Table of c-axis Drude plasma energy and mean nearest-neighbour distance for crystals that contain nitrogen

For 16 crystals that contain nitrogen, c-axis Drude plasma energy and mean nearest-neighbour distance were computed with r2SCAN, using the unnamed code, and are collected below.

| crystal | structure | c-axis Drude plasma energy (eV) | mean nearest-neighbour distance (Å) |
|---|---|---|---|
| Ta2NbCN2 | P-6m2 | 1.726 | 2.2282 |
| CaGaN | P4/nmm | 1.877 | 2.0309 |
| NbMoCN | P3m1 | 3.159 | 2.1909 |
| Hf2NbC2N | P3m1 | 3.404 | 2.2514 |
| HfNbCN | P3m1 | 3.898 | 2.2359 |
| HfTaN2 | P-3m1 | 4.003 | 2.2462 |
| Hf2TaC2N | P3m1 | 4.223 | 2.2423 |
| TiMoN | R3m | 4.380 | 2.0813 |
| WMoN | I4_1md | 4.728 | 2.0969 |
| TiWN | R3m | 4.859 | 2.0920 |
| HfTaCN | R3m | 5.334 | 2.2279 |
| ZrTiN2 | P-6m2 | 5.857 | 2.1916 |
| TiTa3N2 | P3m1 | 6.251 | 2.1517 |
| Zr2CN | P4/mmm | 6.449 | 2.3243 |
| YHfN2 | R-3m | 6.775 | 2.3072 |
| ZrTiN2 | P4/mmm | 7.766 | 2.2130 |

Knowing the mean nearest-neighbour distance of a crystal here says little about its c-axis Drude plasma energy. The mean nearest-neighbour distance of Ta2NbCN2 is 2.2282 Å, close to the 2.2279 Å of HfTaCN, yet the c-axis Drude plasma energy is 1.726 eV for one and 5.334 eV for the other. Those that contain zirconium, 3 in number, average a c-axis Drude plasma energy of 6.691 eV. For the other crystals the mean is 4.201 eV. ZrTiN2 (P4/mmm) has the highest c-axis Drude plasma energy of the set, 7.766 eV, while the lowest c-axis Drude plasma energy is that of Ta2NbCN2, 1.726 eV.